Crystals that contain cadmium: band gap and effective electron mass

Calculations with PW91 in PySCF 2.15.1 provided the band gap and effective electron mass for the 7 crystals that contain cadmium in the following table. Before these calculations, all structures had been relaxed with PBEsol. Mean atomic masses were obtained from the formulas, not from the calculations. Some of these crystals exist only on paper, and calculations like these cannot tell which of them can be made.

```
crystal	structure	band gap (eV)	electron mass (mₑ)	mean atomic mass (u)
ZnCdSi2O6	R3	3.0	0.316	33.0
ZnCdGe2O6	R3	1.9	0.206	41.9
Zn3CdS4	P3m1	1.6	0.161	54.6
CdZnS2	P3m1	1.4	0.149	60.5
ZnCdTe2	P3m1	0.8	0.073	108.2
ZnCdSe2	P3m1	0.7	0.077	83.9
CdSiCS	P3m1	0.7	0.308	46.1
```

Across the table, effective electron mass and mean atomic mass tend to move in opposite directions: where the effective electron mass is larger, the mean atomic mass is mostly lower. One case against the tendency: CdSiCS, with a larger effective electron mass than ZnCdGe2O6 (0.308 mₑ against 0.206 mₑ), has a mean atomic mass of 46.1 u, which is higher than the 41.9 u of ZnCdGe2O6. For effective electron mass, the extremes are ZnCdSi2O6 with 0.316 mₑ and ZnCdTe2 with 0.073 mₑ.